Work function, density of states near the Fermi level and net spin moment per atom across a set of films with (001) faces that contain cobalt

We take 9 films with (001) faces that contain cobalt and compare their work function, density of states near the Fermi level and net spin moment per atom, calculated with LDA using GPAW. The atoms sit where a prior PBEsol relaxation put them.

```
crystal        crystal structure                     film  work function (eV)  DOS within 0.2 eV of the Fermi level (states/eV per atom)  net moment per atom (μB)
CoRu(001)                      –   8 Å, Ru at the surface                5.65                                                      1.760                       0.9
Co2PdPt(001)                   –   9 Å, Pt at the surface                5.64                                                      1.285                       1.1
Co3Cu(001)                     –   8 Å, Cu at the surface                5.29                                                      1.153                       1.2
FeCo(001)                      –   8 Å, Fe at the surface                5.20                                                      1.516                       2.1
CoPd(001)                      –   9 Å, Pd at the surface                5.18                                                      1.351                       1.1
FeCoMoB4(001)                  –  12 Å, Fe at the surface                5.12                                                      0.423                       0.2
TiCoCu(001)                    –   9 Å, Co at the surface                4.54                                                      1.019                       0.1
Co2Cu3(001)                 Immm                   18.9 Å                4.13                                                      0.930                       0.6
FeCo3(001)                  C2/c                    4.0 Å                3.93                                                      1.085                       1.9
```

On the whole, the crystals with a larger work function are also the ones with a higher density of states near the Fermi level. Compare FeCoMoB4(001) and FeCo3(001). The work function of FeCoMoB4(001) is larger (5.12 eV against 3.93 eV), but its density of states near the Fermi level is lower (0.423 states/eV per atom against 1.085 states/eV per atom).